**Computed mean nearest-neighbour distance and band gap for a set of films with (001) faces that contain oxygen**

We calculated the mean nearest-neighbour distance and band gap of 13 films with (001) faces that contain oxygen with PBE, using VASP 6.6.1, and collect the results in the table below.

\begin{tabular}{lrrrr}
\hline
crystal & crystal structure & film & mean nearest-neighbour distance (Å) & band gap (eV) \\
\hline
ScNbO4(001) & I4\_1/a & 5.3 Å & 1.915 & 3.7 \\
ZrHfO4(001) & P2\_1/c & 10.8 Å & 2.019 & 3.5 \\
NbAlO4(001) & C2/m & 18.7 Å & 1.874 & 3.2 \\
ScTaO4(001) & P2/c & 5.1 Å & 1.908 & 3.0 \\
NaLuO2(001) & I4\_1/amd & 5.0 Å & 2.186 & 2.8 \\
Hf5S2O8(001) & – & 13 Å, S at the surface & 2.116 & 2.7 \\
KIO4(001) & I4\_1/a & 6.5 Å & 1.976 & 2.6 \\
Ag2SO4(001) & Fddd & 6.1 Å & 1.707 & 1.7 \\
CdSnO3(001) & C2/m & 14.4 Å & 2.083 & 0.9 \\
GeO2(001) & rutile & 4.4 Å & 1.795 & 0.6 \\
LiO2(001) & Pnnm & 6.6 Å & 1.569 & 0.0 \\
CdO(001) & rock salt & 16.7 Å & 2.386 & 0.0 \\
Sr2MnO4(001) & I4/mmm & 6.3 Å & 2.126 & 0.0 \\
\hline
\end{tabular}

Values of the mean nearest-neighbour distance span the interval between 1.569 Å, found for LiO2(001), and 2.386 Å, found for CdO(001). The band gap does not follow the mean nearest-neighbour distance in any clear way across the table. Although the mean nearest-neighbour distance is almost identical for Hf5S2O8(001) (2.116 Å) and Sr2MnO4(001) (2.126 Å), the band gap differs markedly, at 2.7 eV and 0.0 eV, respectively.